This section records the surface energy and density of states near the Fermi level calculated for 8 films that contain titanium. All values came from LDA calculations carried out in VASP 6.6.1.

```
crystal          crystal structure    film  surface energy (J/m²)  DOS within 0.2 eV of the Fermi level (states/eV per atom)
HfTi5N6(100)                  C2/m   4.5 Å                  3.353                                                      0.492
HfTiTaN3(11-20)               P3m1   7.7 Å                  3.053                                                      0.511
TiCu(110)                   P4/mmm   9.3 Å                  2.099                                                      1.401
TiNi(001)                     Cmcm  18.4 Å                  2.072                                                      0.819
TiSi2(001)                    Cmcm   3.5 Å                  2.044                                                      0.725
TiTaGe2(010)                  Amm2   6.0 Å                  1.921                                                      0.903
TiTaSi4(010)                P2_1/m   5.3 Å                  1.827                                                      0.484
TiClF(11-20)              P6_3/mmc   4.0 Å                  0.369                                                      1.344
```

Within this table, the surface energy showed no consistent dependence on the density of states near the Fermi level.